# Electron affinity, ionisation energy and minimum direct gap of sheets that contain selenium: calculated values

For each of 7 sheets that contain selenium, the electron affinity, ionisation energy and minimum direct gap were calculated with PBEsol using GPAW and are given in the table below. Structures: relaxed in advance with r2SCAN, not with the method used for these values.

```json
[
  {"crystal": "BiSbSe3", "electron affinity (eV)": 4.85, "ionisation energy (eV)": 5.47, "minimum direct gap (eV)": 1.07},
  {"crystal": "WSeS", "electron affinity (eV)": 3.77, "ionisation energy (eV)": 5.41, "minimum direct gap (eV)": 1.64},
  {"crystal": "Zr2SeS3", "electron affinity (eV)": 5.85, "ionisation energy (eV)": 6.70, "minimum direct gap (eV)": 0.98},
  {"crystal": "Sb2Se3", "electron affinity (eV)": 4.25, "ionisation energy (eV)": 5.04, "minimum direct gap (eV)": 0.92},
  {"crystal": "In3TeSeS", "electron affinity (eV)": 4.21, "ionisation energy (eV)": 5.61, "minimum direct gap (eV)": 1.49},
  {"crystal": "Al3TeSeS", "electron affinity (eV)": 3.72, "ionisation energy (eV)": 5.45, "minimum direct gap (eV)": 1.73},
  {"crystal": "Ga3TeSeS", "electron affinity (eV)": 3.77, "ionisation energy (eV)": 5.45, "minimum direct gap (eV)": 1.82}
]
```

Sorting by minimum direct gap shows a tendency: a larger minimum direct gap is usually paired with a smaller electron affinity. BiSbSe3 departs from the tendency relative to Sb2Se3: a larger minimum direct gap (1.07 eV against 0.92 eV) with a larger electron affinity (4.85 eV against 4.25 eV). Mean electron affinity: 3.90 eV for the 3 crystals that contain tellurium, 4.68 eV for the rest.